This table summarizes density of states near the Fermi level and work function of 8 sheets that contain tellurium, as computed at the r2SCAN+rVV10 level with VASP 6.6.1. Prior to these calculations, the geometries were relaxed using rev-vdW-DF2.

```
crystal             form  DOS within 0.2 eV of the Fermi level (states/eV per atom)  work function (eV)
FeTe            2 layers                                                       0.52                 4.8
HfCrTe2S2       2 layers                                                       0.35                 5.6
PtTe            3 layers                                                       0.46                 4.8
HfTaTe4         3 layers                                                       0.48                 4.6
CrTe2           2 layers                                                       0.45                 5.4
TaCrTe4     single layer                                                       0.18                 4.7
HfNbTe2Se2      2 layers                                                       0.52                 4.9
Ni2SbTe2        2 layers                                                       0.45                 4.9
```

A mean density of states near the Fermi level of 0.33 states/eV per atom is found for the 3 crystals that contain chromium. The remaining crystals average 0.49 states/eV per atom. The tabulated values show no consistent link between density of states near the Fermi level and work function.